Here we collect the mean nearest-neighbour distance, density and elastic constant C33 of 17 crystals of four elements. Every value was calculated with MACE-MPA-0, using MACE 0.3.16.

```json
[
  {"crystal": "Pd3Ru3Si2Ge", "structure": "P-6", "mean nearest-neighbour distance (Å)": 2.48, "density (g/cm³)": 9.7, "C33 (GPa)": 181.5},
  {"crystal": "HfTiPb2O6", "structure": "P4mm", "mean nearest-neighbour distance (Å)": 2.06, "density (g/cm³)": 8.8, "C33 (GPa)": 104.1},
  {"crystal": "TaCrAlC", "structure": "P6_3mc", "mean nearest-neighbour distance (Å)": 2.20, "density (g/cm³)": 8.7, "C33 (GPa)": 351.0},
  {"crystal": "Lu2ScAlO6", "structure": "P4/mmm", "mean nearest-neighbour distance (Å)": 2.03, "density (g/cm³)": 7.6, "C33 (GPa)": 359.6},
  {"crystal": "CdSnPb2Se4", "structure": "R3m", "mean nearest-neighbour distance (Å)": 3.00, "density (g/cm³)": 7.2, "C33 (GPa)": 67.4},
  {"crystal": "LiZnFe2As2", "structure": "P4mm", "mean nearest-neighbour distance (Å)": 2.44, "density (g/cm³)": 6.4, "C33 (GPa)": 155.5},
  {"crystal": "Ti2SnCN2", "structure": "P3m1", "mean nearest-neighbour distance (Å)": 2.19, "density (g/cm³)": 6.4, "C33 (GPa)": 296.4},
  {"crystal": "Cd2AgH3O", "structure": "P4/mmm", "mean nearest-neighbour distance (Å)": 2.25, "density (g/cm³)": 6.3, "C33 (GPa)": 81.5},
  {"crystal": "MgCd2Cu3O6", "structure": "P3m1", "mean nearest-neighbour distance (Å)": 2.02, "density (g/cm³)": 5.7, "C33 (GPa)": 153.8},
  {"crystal": "KLaNb2O6", "structure": "P4/mmm", "mean nearest-neighbour distance (Å)": 2.19, "density (g/cm³)": 5.7, "C33 (GPa)": 338.3},
  {"crystal": "In2CdGeSb4", "structure": "I-42m", "mean nearest-neighbour distance (Å)": 2.75, "density (g/cm³)": 5.4, "C33 (GPa)": 51.4},
  {"crystal": "In3SbAsP", "structure": "P3m1", "mean nearest-neighbour distance (Å)": 2.67, "density (g/cm³)": 5.2, "C33 (GPa)": 84.8},
  {"crystal": "CuGeAsS", "structure": "R3m", "mean nearest-neighbour distance (Å)": 2.31, "density (g/cm³)": 4.9, "C33 (GPa)": 125.1},
  {"crystal": "GaBAsP", "structure": "R3m", "mean nearest-neighbour distance (Å)": 2.11, "density (g/cm³)": 4.5, "C33 (GPa)": 203.9},
  {"crystal": "ZrSi5Ge2C4", "structure": "R3", "mean nearest-neighbour distance (Å)": 2.00, "density (g/cm³)": 4.2, "C33 (GPa)": 232.5},
  {"crystal": "CsBa2AsCl2", "structure": "P-6m2", "mean nearest-neighbour distance (Å)": 3.38, "density (g/cm³)": 3.9, "C33 (GPa)": 29.9},
  {"crystal": "MgGePN", "structure": "P3m1", "mean nearest-neighbour distance (Å)": 2.04, "density (g/cm³)": 3.5, "C33 (GPa)": 190.7}
]
```

- The mean nearest-neighbour distance and the elastic constant C33 mostly pull in opposite directions here: a larger mean nearest-neighbour distance usually comes with a lower elastic constant C33.
- TaCrAlC goes against this: its mean nearest-neighbour distance is larger than that of MgCd2Cu3O6 (2.20 Å against 2.02 Å), yet its elastic constant C33 is higher (351.0 GPa against 153.8 GPa).
- HfTiPb2O6 and Lu2ScAlO6 have nearly the same mean nearest-neighbour distance (2.06 Å and 2.03 Å), but their elastic constant C33 differs clearly (104.1 GPa against 359.6 GPa).